For 11 crystals that contain vanadium, we calculated the Young's modulus, bulk modulus and formation energy using PET-MAD-S 1.6 as implemented in UPET, and the results are collected here.

| crystal | structure | Young's modulus (GPa) | bulk modulus (GPa) | formation energy (eV/atom) |
|---|---|---|---|---|
| ZrTiV2Si4 | Pmmm | 95.4 | 135.0 | -0.3482 |
| Ba2VSbN4 | P4mm | 125.0 | 103.9 | -0.6702 |
| V2In | I4/mmm | 168.1 | 142.2 | 0.0153 |
| Ti6VW3Si6 | P312 | 260.7 | 173.5 | -0.6814 |
| TaVC | P3m1 | 300.2 | 222.5 | -0.6136 |
| VWGe4 | C2/m | 309.7 | 156.4 | 0.0286 |
| Ti2VCN2 | C2/m | 392.2 | 269.8 | -1.4815 |
| VWSi4 | C2/m | 395.1 | 196.7 | -0.3651 |
| ZrTi2VC4 | Pmmm | 404.2 | 238.0 | -0.8812 |
| Nb4VC2N3 | P-6m2 | 432.3 | 250.8 | -0.9695 |
| HfVN2 | P-6m2 | 454.0 | 276.6 | -1.5180 |

At the two ends of the Young's modulus range sit HfVN2, with 454.0 GPa, and ZrTiV2Si4, with 95.4 GPa. The Young's modulus and the bulk modulus broadly rise together: where the Young's modulus is higher, the bulk modulus is mostly higher.

For ZrTi2VC4 and Ti2VCN2 the pattern is reversed: ZrTi2VC4 leads in Young's modulus (404.2 GPa against 392.2 GPa), yet its bulk modulus is lower (238.0 GPa against 269.8 GPa). The 4 crystals that contain carbon have a mean Young's modulus of 382.2 GPa, compared with 258.3 GPa for the rest.